Calculated change in volume per atom, distance to the site's neighbours and maximum gap near the Fermi level of point defects in crystals that contain zirconium

Here 16 point defects in crystals that contain zirconium are set out with their change in volume per atom, distance to the site's neighbours and maximum gap near the Fermi level. None of these figures is measured: each was computed with r2SCAN+D3(BJ) in the unnamed plane-wave code.

| crystal | crystal structure | defect | change in volume (%) | mean distance to neighbours (Å) | max. gap near the Fermi level (eV) |
|---|---|---|---|---|---|
| ZrTiS4 | P-3m1 | Nb-doped, cell of 24 atoms | -2.6 | 2.47 | 0.21 |
| ZrGeTe4 | Cmc2_1 | Bi-doped, cell of 36 atoms | -0.5 | 3.02 | 0.28 |
| Zr3Se4S2 | P-3m1 | P-doped, cell of 36 atoms | -0.9 | 2.56 | 0.41 |
| ZrHf3Se3S5 | Cm | Sc-doped, cell of 24 atoms | -1.2 | 2.61 | 0.63 |
| ZrHfTiS6 | P3m1 | Se-doped, cell of 36 atoms | 0.5 | 2.58 | 0.69 |
| ZrSeS | C2/m | P-doped, cell of 36 atoms | -1.0 | 2.55 | 0.79 |
| Zr2SN2 | P6_3/mmc | 12.5% As | 0.7 | 3.00 | 0.79 |
| ZrS2 | CdI2 type | Te-doped, cell of 27 atoms | 3.0 | 2.89 | 0.93 |
| ZrHf2Se4S2 | Cm | Br-doped, cell of 27 atoms | 0.5 | 2.82 | 1.02 |
| Ba2ZrO4 | I4/mmm | V-doped, cell of 35 atoms | -2.3 | 1.97 | 1.38 |
| ZrI2Cl2 | P2/c | S-doped, cell of 30 atoms | 0.1 | 2.42 | 1.41 |
| Zr3TiO8 | P-43m | Bi-doped, cell of 48 atoms | 1.9 | 2.09 | 1.73 |
| ZrSiO4 | I4_1/amd | Sb-doped, cell of 48 atoms | 0.5 | 2.24 | 2.50 |
| ZrO2 | P4_2/nmc | Pt-doped, cell of 48 atoms | 1.0 | 2.01 | 2.71 |
| Zr3HfO8 | P-4m2 | Nb-doped, cell of 48 atoms | -0.3 | 2.00 | 3.38 |
| ZrHfO4 | P-4m2 | 25% Y | 2.4 | 2.29 | 4.71 |

Crystals with a larger maximum gap near the Fermi level tend, on the whole, to have a smaller distance to the site's neighbours. Compare Te-doped ZrS2 with Nb-doped ZrTiS4. The maximum gap near the Fermi level of Te-doped ZrS2 is larger (0.93 eV against 0.21 eV), while its distance to the site's neighbours is larger (2.89 Å against 2.47 Å). Comparing ZrHfO4 with 25% Y with V-doped Ba2ZrO4 gives another exception. Although ZrHfO4 with 25% Y has the larger maximum gap near the Fermi level, at 4.71 eV against 1.38 eV, its distance to the site's neighbours of 2.29 Å is larger than the 1.97 Å found for V-doped Ba2ZrO4. Looking down the maximum gap near the Fermi level column, the values run from 0.21 eV for Nb-doped ZrTiS4 up to 4.71 eV for ZrHfO4 with 25% Y. If we group together the 6 crystals that contain oxygen, their maximum gaps near the Fermi level average 2.73 eV. The other crystals average 0.72 eV.